## Computed band gap, electron affinity and ionisation energy for films with (110) faces

For 12 films with (110) faces I have computed the band gap, electron affinity and ionisation energy with LDA, using VASP 6.6.1. The results are collected in the table below. Before these calculations, I relaxed the structures with a different method, PBEsol.

| crystal | crystal structure | film | band gap (eV) | electron affinity (eV) | ionisation energy (eV) |
|---|---|---|---|---|---|
| LiGaS2(110) | Pna2_1 | 10.1 Å | 1.762 | 3.65 | 5.42 |
| CuCl(110) | zinc blende | 7.5 Å | 1.490 | 4.05 | 5.54 |
| SrSe(110) | rock salt | 19.7 Å | 1.625 | 2.72 | 4.35 |
| SiGe(110) | zinc blende | 5.9 Å, H-capped | 1.440 | 3.38 | 4.82 |
| Rb4HCl3(110) | P4/mmm | 16.1 Å | 2.772 | 1.35 | 4.12 |
| Mg5Zn5Te6Se4(110) | – | 11 Å, Se at the surface | 1.619 | 4.10 | 5.72 |
| SiS2(110) | I-42d | 7.8 Å | 2.244 | 4.62 | 6.86 |
| GeSnO4(110) | I4_1md | 4.6 Å | 2.026 | 6.47 | 8.50 |
| Hg2TeSe(110) | Pmc2_1 | 7.8 Å | 0.549 | 4.72 | 5.27 |
| HfGeTe4(110) | Cmc2_1 | 3.8 Å | 1.145 | 4.08 | 5.23 |
| CsF(110) | rock salt | 8.4 Å | 4.512 | 0.99 | 5.51 |
| YSc3InN5(110) | I4mm | 9.2 Å | 0.637 | 3.21 | 3.84 |

No crystal in the table exceeds GeSnO4(110) in electron affinity (6.47 eV), and none falls below CsF(110) (0.99 eV). By and large, electron affinity and ionisation energy move in the same direction in this table. A counterexample: SiGe(110) (electron affinity 3.38 eV, ionisation energy 4.82 eV) and CsF(110) (electron affinity 0.99 eV, ionisation energy 5.51 eV). The electron affinity of SiGe(110) is larger, yet its ionisation energy is lower. The mean electron affinity is 4.64 eV for the 3 crystals that contain germanium and 3.27 eV for all the others.